## Results for crystals of space group Cm that contain selenium: formation energy and volume per atom

In the table below are the formation energy and volume per atom of 15 crystals of space group Cm that contain selenium. These values were not taken from elsewhere but calculated by us with PET-MAD-S 1.6 in UPET 0.3.1. No calculation stands behind the mean atomic mass, which we obtained from the formula of each crystal.

| crystal | formation energy (eV/atom) | mean atomic mass (u) | volume per atom (Å³) |
|---|---|---|---|
| Hg6Te5Se | −0.2173 | 160 | 34.563 |
| Pb2TeSe | −0.5951 | 155 | 32.352 |
| Pb6Te3SeS2 | −0.5859 | 147 | 31.509 |
| CdHgPbTe2Se | −0.4279 | 142 | 33.883 |
| Cd3TeSe2 | −0.6875 | 104 | 30.946 |
| ZnCd2HgSe4 | −0.6482 | 101 | 27.433 |
| Ge3Sb2Te3Se3 | −0.0903 | 98 | 29.311 |
| Mg3Cd4Te6Se | −0.8282 | 98 | 33.527 |
| ZnCdTeSe | −0.6590 | 96 | 28.639 |
| ZnCd3Se4 | −0.7771 | 90 | 27.221 |
| Zn2CdSe3 | −0.8201 | 80 | 24.656 |
| TiCu4GeSe6 | −0.4870 | 71 | 21.597 |
| Zn5Cd3Se3S5 | −0.8791 | 66 | 22.794 |
| Zn4Se3S | −0.8981 | 66 | 21.977 |
| Hf2Ti2SeS7 | −1.6373 | 63 | 21.656 |

On the whole, crystals with a higher mean atomic mass also tend to have a larger volume per atom, although the trend is not without exceptions. This tendency does not hold everywhere. Cd3TeSe2 has a higher mean atomic mass than Mg3Cd4Te6Se (104 u against 98 u), yet its volume per atom of 30.946 Å³ is smaller than the 33.527 Å³ of Mg3Cd4Te6Se. Another pair that departs from the tendency is Pb2TeSe and CdHgPbTe2Se. Although the mean atomic mass of Pb2TeSe is higher, at 155 u compared with 142 u, its volume per atom is smaller, with 32.352 Å³ against 33.883 Å³ for CdHgPbTe2Se.